### Electron affinity, ionisation energy, surface energy and mean nearest-neighbour distance of films with (001) faces

Electron affinity, ionisation energy, surface energy and mean nearest-neighbour distance, calculated with r2SCAN in the unnamed plane-wave code, for 10 films with (001) faces. Values are below.

```json
[
  {"crystal": "TiO2(001)", "crystal structure": "P2_1/c", "film": "7.5 Å", "electron affinity (eV)": 4.7, "ionisation energy (eV)": 8.04, "surface energy (J/m²)": 0.865, "mean nearest-neighbour distance (Å)": 1.8242},
  {"crystal": "ZnGeO3(001)", "crystal structure": "Pnma", "film": "10.0 Å", "electron affinity (eV)": 5.3, "ionisation energy (eV)": 7.31, "surface energy (J/m²)": 1.412, "mean nearest-neighbour distance (Å)": 1.8978},
  {"crystal": "RbCl(001)", "crystal structure": "rock salt", "film": "13.4 Å", "electron affinity (eV)": 0.8, "ionisation energy (eV)": 6.31, "surface energy (J/m²)": 0.131, "mean nearest-neighbour distance (Å)": 3.2807},
  {"crystal": "CdO(001)", "crystal structure": "P4_2/mnm", "film": "5.4 Å", "electron affinity (eV)": 4.8, "ionisation energy (eV)": 5.58, "surface energy (J/m²)": 1.097, "mean nearest-neighbour distance (Å)": 2.1409},
  {"crystal": "HfTe2(001)", "crystal structure": "Fd-3m", "film": "5.6 Å", "electron affinity (eV)": 4.5, "ionisation energy (eV)": 5.30, "surface energy (J/m²)": 0.381, "mean nearest-neighbour distance (Å)": 2.7679},
  {"crystal": "RuS2(001)", "crystal structure": "Pa-3", "film": "11.2 Å", "electron affinity (eV)": 4.1, "ionisation energy (eV)": 5.18, "surface energy (J/m²)": 1.261, "mean nearest-neighbour distance (Å)": 2.2240},
  {"crystal": "HfO2(001)", "crystal structure": "rutile", "film": "4.9 Å", "electron affinity (eV)": 1.9, "ionisation energy (eV)": 4.94, "surface energy (J/m²)": 2.515, "mean nearest-neighbour distance (Å)": 1.9919},
  {"crystal": "LaAs(001)", "crystal structure": "rock salt", "film": "12.2 Å", "electron affinity (eV)": 3.7, "ionisation energy (eV)": 3.82, "surface energy (J/m²)": 0.632, "mean nearest-neighbour distance (Å)": 3.0375},
  {"crystal": "BaO(001)", "crystal structure": "rock salt", "film": "5.5 Å", "electron affinity (eV)": 0.8, "ionisation energy (eV)": 3.05, "surface energy (J/m²)": 0.331, "mean nearest-neighbour distance (Å)": 2.4757},
  {"crystal": "Sr2NF(001)", "crystal structure": "Fd-3m", "film": "7.9 Å", "electron affinity (eV)": 1.4, "ionisation energy (eV)": 2.49, "surface energy (J/m²)": 0.549, "mean nearest-neighbour distance (Å)": 2.5467}
]
```

As mean nearest-neighbour distance goes up, surface energy mostly goes down. A few rows do not fit. LaAs(001) and BaO(001) go against this. Mean nearest-neighbour distance: 3.0375 Å for LaAs(001), 2.4757 Å for BaO(001). Surface energy: 0.632 J/m² for LaAs(001), 0.331 J/m² for BaO(001). So LaAs(001) has the larger mean nearest-neighbour distance but the higher surface energy. The surface energy of HfO2(001) is the highest here, 2.515 J/m². That of RbCl(001) is the lowest, 0.131 J/m².